Surface energy, work function and density of states near the Fermi level for a set of films with (110) faces that contain platinum

We calculated the surface energy, work function and density of states near the Fermi level of 15 films with (110) faces that contain platinum with PBEsol. The calculations used SIESTA. The table gives the results.

```
crystal,crystal structure,film,surface energy (J/m²),work function (eV),DOS within 0.2 eV of the Fermi level (states/eV per atom)
Ni2Pt(110),I4/mmm,3.7 Å,2.785,5.101,1.68
CoNiPt(110),I4mm,7.4 Å,2.708,4.998,1.22
Al4CoPtRu2(110),P4/mmm,4.2 Å,2.502,4.736,1.07
Fe2NiPt(110),Pmmm,6.4 Å,2.456,5.031,0.89
FeNi2Pt(110),Pmmm,4.2 Å,2.398,5.014,1.02
Al4Co2NiPt(110),P4/mmm,9.9 Å,2.167,4.815,0.60
Zr2CuPt(110),P4/mmm,4.7 Å,1.986,3.187,1.42
Al2NiPt(110),P4/mmm,10.5 Å,1.609,4.747,0.40
Al2Pt(110),antifluorite,8.3 Å,1.609,4.350,0.43
NiPtGe2(110),Pmc2_1,12.4 Å,1.411,4.655,0.33
MnPtAs(110),half-Heusler,4.2 Å,1.382,4.349,0.68
LiLu2Pt(110),Heusler,7.2 Å,1.353,3.030,0.81
NiPtSi2(110),P4mm,9.2 Å,1.092,4.804,0.22
HgPtSn(110),half-Heusler,9.1 Å,1.033,4.286,0.45
PtSn4(110),Ccce,5.6 Å,0.730,4.312,0.42
```

In most cases, a larger work function goes with a higher surface energy. An exception is NiPtSi2(110). Its work function of 4.804 eV is larger than the 3.187 eV of Zr2CuPt(110). Its surface energy of 1.092 J/m² is lower than the 1.986 J/m² of Zr2CuPt(110). The 8 crystals that contain nickel have a mean work function of 4.896 eV. The others have a mean of 4.036 eV.